## The density and maximum zone-centre phonon frequency without LO shift of crystals that contain tellurium

The table below lists the density and maximum zone-centre phonon frequency without LO shift of 11 crystals that contain tellurium, all of which were calculated with PBE in VASP.

| crystal | density (g/cm³) | max. phonon at Γ, no LO shift (cm⁻¹) |
|---|---|---|
| SiTeO4 (Cmmm) | 5.41 | 729.6 |
| Mg3Te2S (I-4m2) | 3.31 | 308.5 |
| ScAuTe2 (R3m) | 6.02 | 261.4 |
| MgCdTe2 (I-42d) | 4.61 | 247.2 |
| TaTe4 (P4/mcc) | 7.53 | 174.1 |
| ZnPbTe2 (P3m1) | 5.83 | 169.9 |
| PdTe (NiAs type) | 8.82 | 167.8 |
| AgSbTeSe (P3m1) | 6.74 | 146.6 |
| HgTe (P6_422) | 8.28 | 134.2 |
| GaIn2Te3 (Immm) | 6.40 | 106.6 |
| SnPbTe2 (Pmm2) | 6.99 | 76.4 |

The table suggests that a higher maximum zone-centre phonon frequency without LO shift goes, more often than not, with a lower density. This tendency does not hold everywhere. TaTe4 has a higher maximum zone-centre phonon frequency without LO shift than GaIn2Te3 (174.1 cm⁻¹ against 106.6 cm⁻¹), yet its density of 7.53 g/cm³ is higher than the 6.40 g/cm³ of GaIn2Te3. Although the maximum zone-centre phonon frequency without LO shift of ZnPbTe2 (169.9 cm⁻¹) is very close to that of PdTe (167.8 cm⁻¹), the two differ clearly in density, with 5.83 g/cm³ against 8.82 g/cm³.